# Films with (11-20) faces and their ionisation energy, electron affinity and minimum direct gap

Below, 18 films with (11-20) faces are compared by their ionisation energy, electron affinity and minimum direct gap. Every entry is a calculated result, obtained with LDA in VASP. Before these calculations, all structures were relaxed with PBEsol.

| crystal | crystal structure | film | ionisation energy (eV) | electron affinity (eV) | minimum direct gap (eV) |
|---|---|---|---|---|---|
| AsP(11-20) | R3m | 5.4 Å | 5.17 | 4.916 | 0.5 |
| SiSnC2(11-20) | R3m | 6.6 Å | 5.27 | 4.860 | 0.6 |
| GaSb(11-20) | wurtzite | 6.5 Å | 5.12 | 4.700 | 0.9 |
| Al3AsP2(11-20) | P3m1 | 7.8 Å | 5.78 | 4.600 | 1.4 |
| GaBSb2(11-20) | R3m | 8.0 Å | 4.87 | 4.595 | 0.6 |
| AlGaInAs3(11-20) | P3m1 | 8.2 Å | 5.28 | 4.263 | 1.2 |
| ZnSiCS(11-20) | R3m | 9.9 Å | 5.22 | 4.232 | 1.2 |
| AlP(11-20) | wurtzite | 9.7 Å | 5.96 | 4.179 | 1.8 |
| Ge3TeSeS(11-20) | P3m1 | 4.0 Å | 4.98 | 4.162 | 0.9 |
| AlSb(11-20) | – | 11 Å, Sb at the surface | 5.19 | 4.124 | 1.3 |
| GeSn(11-20) | R-3m | 6.5 Å, H-capped | 4.80 | 4.050 | 1.0 |
| CuH(11-20) | wurtzite | 7.1 Å | 4.80 | 4.048 | 0.8 |
| AgInTe2(11-20) | P3m1 | 4.6 Å | 5.56 | 3.961 | 1.6 |
| Pb2SeS(11-20) | R-3m | 8.5 Å | 4.87 | 3.807 | 1.1 |
| Si2GeSn(11-20) | P3m1 | 8.1 Å, H-capped | 4.80 | 3.524 | 1.5 |
| NaBiS2(11-20) | R-3m | 8.0 Å | 4.98 | 3.262 | 1.9 |
| SiGe(11-20) | R-3m | 3.9 Å, H-capped | 5.12 | 3.082 | 2.0 |
| Ge(11-20) | P6_3/mmc | 4.0 Å, H-capped | 5.54 | 2.934 | 2.9 |

The minimum direct gap ranges from 0.5 eV for AsP(11-20) to 2.9 eV for Ge(11-20). The table shows a tendency for the minimum direct gap to decrease as the electron affinity increases. The tendency does not hold for Al3AsP2(11-20) and CuH(11-20). Of the two, Al3AsP2(11-20) has the larger electron affinity, at 4.600 eV compared with 4.048 eV. Its minimum direct gap, however, is larger: 1.4 eV compared with 0.8 eV.